# Point defects in crystals that contain indium: substitution energy and change in volume per atom

The table below lists the substitution energy and change in volume per atom of 11 point defects in crystals that contain indium, calculated with MACE-MPA-0 in MACE.

| crystal | crystal structure | defect | substitution energy (eV) | change in volume (%) |
|---|---|---|---|---|
| Sc2Al3InN6 | P31m | C-doped, cell of 36 atoms | 2.82 | 1.0 |
| AlIn3P4 | P-42m | Pb-doped, −2.4% biaxial strain in the (001) plane, cell of 32 atoms | 2.31 | 2.0 |
| InPt3 | Cu3Au type | Ag-doped, cell of 32 atoms | 1.77 | -0.6 |
| In4SnS8 | R3m | P-doped, cell of 26 atoms | 1.70 | 0.4 |
| Ti3InN4 | Pm-3m | C-doped, cell of 32 atoms | 1.31 | 0.0 |
| GaInSb2 | R3m | Ge-doped, cell of 32 atoms | 0.72 | -0.8 |
| In7Sb2As5 | C2/m | Sn-doped, cell of 28 atoms | 0.11 | 0.2 |
| Y2ScInN4 | P2/m | Hf-doped, cell of 32 atoms | -0.24 | -1.0 |
| Al3InN4 | P3m1 | Ti-doped, cell of 32 atoms | -3.57 | -1.5 |
| Al2In3N5 | R3m | Ti-doped, cell of 40 atoms | -3.65 | -1.2 |
| ScInN2 | R-3m | Zr-doped, +1.6% biaxial strain in the (0001) plane, cell of 28 atoms | -3.87 | -0.1 |

The substitution energy ranges from -3.87 eV for Zr-doped ScInN2 to 2.82 eV for C-doped Sc2Al3InN6. Crystals with a higher substitution energy mostly have a larger change in volume per atom as well.

This does not hold for Ag-doped InPt3 and Sn-doped In7Sb2As5. The substitution energy of Ag-doped InPt3 is higher (1.77 eV against 0.11 eV), while its change in volume per atom is smaller (-0.6 % against 0.2 %). An exception of the same kind is Hf-doped Y2ScInN4 compared with Zr-doped ScInN2. Here Hf-doped Y2ScInN4 has the higher substitution energy (-0.24 eV against -3.87 eV for Zr-doped ScInN2), and its change in volume per atom is nevertheless smaller (-1.0 % against -0.1 %). Averaged over the 6 crystals that contain nitrogen, the substitution energy is -1.20 eV, compared with 1.32 eV for the rest. For these neutral defects, the energies assume that atoms are exchanged with the pure elements.